Computed density of states near the Fermi level, change in volume per atom and maximum atomic spin moment for a set of point defects in crystals that contain silicon

Below we give the density of states near the Fermi level, change in volume per atom and maximum atomic spin moment for 7 point defects in crystals that contain silicon, as calculated with PBEsol in the unnamed code.

| crystal | crystal structure | defect | DOS within 0.4 eV of the Fermi level (states/eV per atom) | change in volume (%) | max. spin moment of an atom (μB) |
|---|---|---|---|---|---|
| CsEuSi4 | Pmmm | Sn-doped, cell of 24 atoms | 1.410 | 2.036 | 6.6 |
| Fe11Si5 | Pm-3m | 10% Sb | 0.807 | 2.700 | 2.6 |
| LaFeSi | P4/nmm | Cr-doped, cell of 24 atoms | 0.859 | 0.786 | 1.9 |
| ThPt2Si2 | Immm | 10% Fe, −1.2% biaxial strain in the (100) plane | 0.547 | -1.001 | 1.5 |
| Mn4Si3Ge | R3 | 16.7% As | 0.800 | 1.203 | 1.2 |
| ThCo2Si2 | I4/mmm | Ga-doped, cell of 25 atoms | 0.779 | 0.646 | 0.4 |
| CoSi | CsCl type | 12.5% In | 0.765 | 9.309 | 0.1 |

With 1.410 states/eV per atom, Sn-doped CsEuSi4 reaches the highest density of states near the Fermi level of the set. ThPt2Si2 with 10% Fe marks the other end with 0.547 states/eV per atom. A higher density of states near the Fermi level mostly goes with a larger maximum atomic spin moment in this set. Ga-doped ThCo2Si2 and ThPt2Si2 with 10% Fe illustrate a departure: the density of states near the Fermi level is 0.779 states/eV per atom for Ga-doped ThCo2Si2 and 0.547 states/eV per atom for ThPt2Si2 with 10% Fe, but the maximum atomic spin moment of Ga-doped ThCo2Si2 (0.4 μB) is smaller than that of ThPt2Si2 with 10% Fe (1.5 μB).